### Data set of sheets that contain chlorine: band gap and ionisation energy

The band gap and ionisation energy listed here for 18 sheets that contain chlorine are calculated values. We obtained them with rev-vdW-DF2 in VASP 6.6.1.

| crystal | form | band gap (eV) | ionisation energy (eV) |
|---|---|---|---|
| WCl2O2 | 2 layers | 1.879 | 8.1 |
| ZrNCl | 2 layers | 1.826 | 6.8 |
| AgBiCl2O | single layer | 0.919 | 5.0 |
| CaCl2 | 5 layers | 5.213 | 8.0 |
| AlCl3 | 2 layers | 5.272 | 8.0 |
| CrCl3 | single layer | 1.774 | 6.8 |
| CoIrCl6 | 2 layers | 0.907 | 6.4 |
| ZnCl2 | 3 layers | 4.176 | 7.9 |
| Zn3CdCl8 | single layer | 4.182 | 8.0 |
| NiCl2 | 3 layers | 0.866 | 6.6 |
| Ag2ReCl6 | 2 layers | 0.654 | 6.3 |
| AgPb4ClO4 | 2 layers | 2.546 | 5.7 |
| FeCl3 | single layer | 0.244 | 7.2 |
| MnCl2 | 2 layers | 1.480 | 6.4 |
| BiClO | single layer | 2.752 | 7.6 |
| CdSiCl6 | single layer | 3.720 | 7.7 |
| CoAs2PCl2 | single layer | 0.225 | 5.2 |
| MnCdCl4 | single layer | 1.886 | 6.6 |

Of the crystals listed, WCl2O2 has the highest ionisation energy (8.1 eV) and AgBiCl2O the lowest (5.0 eV). Across the table, a larger band gap tends to go with a higher ionisation energy. Compare AgPb4ClO4 with FeCl3. Although AgPb4ClO4 has the larger band gap (2.546 eV, against 0.244 eV), its ionisation energy of 5.7 eV is lower than the 7.2 eV of FeCl3. The same happens for ZnCl2 and WCl2O2. Although ZnCl2 has a larger band gap (4.176 eV, against 1.879 eV for WCl2O2), its ionisation energy is lower, at 7.9 eV compared with 8.1 eV. The mean ionisation energy is 5.7 eV among the 3 crystals that contain silver and 7.2 eV among the others. With band gaps of 0.919 eV and 0.907 eV, AgBiCl2O and CoIrCl6 are nearly alike in this respect. Their ionisation energies, however, are 5.0 eV and 6.4 eV.